## On the mean nearest-neighbour distance, electron affinity, minimum direct gap and ionisation energy of films that contain hafnium

In this section we turn to 8 films that contain hafnium, whose mean nearest-neighbour distance, electron affinity, minimum direct gap and ionisation energy were calculated with r2SCAN using the unnamed code and are set out in the table below.

```
crystal	crystal structure	film	mean nearest-neighbour distance (Å)	electron affinity (eV)	minimum direct gap (eV)	ionisation energy (eV)
HfSnO4(101)	I4_1/amd	9.7 Å	1.9526	4.0	2.6	6.6
HfNiGe(110)	half-Heusler	8.2 Å	2.4417	4.0	0.3	4.2
ScHfTaO6(100)	P4_2nm	4.8 Å	1.9124	3.5	4.6	8.0
HfGeO4(001)	I4_1/a	10.6 Å	1.8269	3.4	4.7	7.9
Ba2HfSe4(100)	I4/mmm	7.7 Å	2.7822	3.2	1.4	4.4
BaHfAs2(11-20)	R-3m	8.0 Å	2.7678	2.9	0.5	3.5
ThHfSi2O8(100)	I-4m2	10.3 Å	1.7262	2.5	4.9	7.3
HfO2(101)	P4_2/nmc	8.8 Å	2.0592	2.2	5.0	7.1
```

Among these crystals the mean nearest-neighbour distance is largest for Ba2HfSe4(100), at 2.7822 Å, and smallest for ThHfSi2O8(100), at 1.7262 Å. A tendency can be seen between the two properties, in that a higher ionisation energy usually comes with a smaller mean nearest-neighbour distance. Compare ScHfTaO6(100) and ThHfSi2O8(100). Although the ionisation energy of ScHfTaO6(100) is higher (8.0 eV against 7.3 eV), its mean nearest-neighbour distance (1.9124 Å) is larger than the 1.7262 Å of ThHfSi2O8(100).